CP2K calculations at the PBE+D3 level provide the effective hole mass, minimum direct gap and effective electron mass listed here for 6 sheets that contain selenium. Relaxation of the structures had been done with PBE+D3(BJ) in advance.

| crystal | form | hole mass (mₑ) | minimum direct gap (eV) | electron mass (mₑ) |
|---|---|---|---|---|
| GaSe | single layer | 3.0 | 2.1 | 0.156 |
| In2SeS | 4 layers | 2.5 | 0.7 | 0.174 |
| In6Se5S | 2 layers | 2.2 | 1.1 | 0.163 |
| GaIn3Se4 | 2 layers | 2.1 | 1.1 | 0.151 |
| Ga3InSe4 | 2 layers | 1.8 | 1.3 | 0.141 |
| Bi2Sb2Te2Se3S | 2 layers | 0.8 | 0.6 | 0.110 |

The table shows a tendency for a larger effective electron mass to go along with a larger effective hole mass. In2SeS and GaSe go against this tendency. The effective electron mass of In2SeS is larger (0.174 mₑ against 0.156 mₑ), but its effective hole mass is smaller (2.5 mₑ against 3.0 mₑ). Effective hole mass ranges from 0.8 mₑ for Bi2Sb2Te2Se3S to 3.0 mₑ for GaSe.